We ran LAK calculations in VASP for 7 crystals that contain silicon. The table shows the resulting densities of states near the Fermi level. Before these calculations, the structures were relaxed with a different method, PBE. No calculation is needed for the mean atomic mass. The formula gives it. Some of these crystals are known only on paper. These calculations do not tell us which ones can be made.

| crystal | structure | DOS within 0.2 eV of the Fermi level (states/eV per atom) | mean atomic mass (u) |
|---|---|---|---|
| Ti3WSi4 | Pmm2 | 0.43 | 55 |
| Al2Si | I4/mmm | 0.37 | 27 |
| HfTa2SiC2 | P3m1 | 0.37 | 99 |
| CoIrSi4 | P4/mmm | 0.29 | 61 |
| Pt2RuMo3Si3 | P3m1 | 0.28 | 96 |
| NiPtIr2Si4 | Pm | 0.15 | 94 |
| Si3C2 | Imm2 | 0.13 | 22 |

The density of states near the Fermi level is highest for Ti3WSi4 (0.43 states/eV per atom) and lowest for Si3C2 (0.13 states/eV per atom). We find no clear link between density of states near the Fermi level and mean atomic mass in this data.